**Table of calculated effective electron mass and ionisation energy for sheets that contain selenium**

Calculations with LDA, carried out in GPAW, provided the effective electron mass and ionisation energy of the 10 sheets that contain selenium given in the table. All calculations were performed on structures previously relaxed with r2SCAN.

| crystal | electron mass (mₑ) | ionisation energy (eV) |
|---|---|---|
| AlGa3In4Se2S6 | 0.211 | 6.34 |
| GaIn3Se3S | 0.190 | 6.17 |
| ZrHfSn2Se8 | 0.525 | 6.08 |
| Mo2SeS3 | 0.453 | 6.02 |
| MoSeS | 0.494 | 5.87 |
| WMoSe2S2 | 0.397 | 5.76 |
| WMoSe4 | 0.419 | 5.52 |
| Mo2TeSe2S | 0.484 | 5.48 |
| VReSe4 | 0.630 | 5.36 |
| MoTeSe | 0.577 | 5.30 |

Of the crystals listed, AlGa3In4Se2S6 has the highest ionisation energy (6.34 eV) and MoTeSe the lowest ionisation energy (5.30 eV). In general, a larger effective electron mass is accompanied by a lower ionisation energy. An exception to this trend is ZrHfSn2Se8: its effective electron mass is larger than that of WMoSe4 (0.525 mₑ vs 0.419 mₑ), yet its ionisation energy is higher (6.08 eV vs 5.52 eV). Among the crystals in the table, 6 contain sulfur. Their mean ionisation energy is 5.94 eV, while that of the others is 5.56 eV.